**Crystals with the Heusler structure: lattice parameter a, Fermi velocity and density of states near the Fermi level**

The lattice parameter a, Fermi velocity and density of states near the Fermi level shown here were calculated for 8 crystals with the Heusler structure with GPAW 26.7.0 at the PBEsol level.

```json
[
  {"crystal": "Cu2AuSn", "a (Å)": 6.2797, "mean Fermi velocity (×10⁵ m/s)": 11.03, "DOS within 0.2 eV of the Fermi level (states/eV per atom)": 0.26},
  {"crystal": "Ta2OsMo", "a (Å)": 6.3440, "mean Fermi velocity (×10⁵ m/s)": 5.25, "DOS within 0.2 eV of the Fermi level (states/eV per atom)": 0.28},
  {"crystal": "MnBe2Co", "a (Å)": 5.2658, "mean Fermi velocity (×10⁵ m/s)": 4.58, "DOS within 0.2 eV of the Fermi level (states/eV per atom)": 0.40},
  {"crystal": "Li2TiAl", "a (Å)": 6.1591, "mean Fermi velocity (×10⁵ m/s)": 3.34, "DOS within 0.2 eV of the Fermi level (states/eV per atom)": 0.58},
  {"crystal": "Lu2TlAg", "a (Å)": 7.1741, "mean Fermi velocity (×10⁵ m/s)": 3.12, "DOS within 0.2 eV of the Fermi level (states/eV per atom)": 0.66},
  {"crystal": "ScCd2Ru", "a (Å)": 6.5645, "mean Fermi velocity (×10⁵ m/s)": 3.17, "DOS within 0.2 eV of the Fermi level (states/eV per atom)": 1.12},
  {"crystal": "AlIr2W", "a (Å)": 6.1687, "mean Fermi velocity (×10⁵ m/s)": 2.65, "DOS within 0.2 eV of the Fermi level (states/eV per atom)": 1.36},
  {"crystal": "TiAlW2", "a (Å)": 6.2517, "mean Fermi velocity (×10⁵ m/s)": 2.82, "DOS within 0.2 eV of the Fermi level (states/eV per atom)": 1.49}
]
```

The lattice parameter a ranges from 5.2658 Å for MnBe2Co to 7.1741 Å for Lu2TlAg. Knowing the lattice parameter a of a crystal in this table says little about its Fermi velocity. Similar lattice parameter a does not mean similar Fermi velocity: Cu2AuSn and TiAlW2 have lattice parameters a of 6.2797 Å and 6.2517 Å, yet Fermi velocities of 11.03 ×10⁵ m/s and 2.82 ×10⁵ m/s.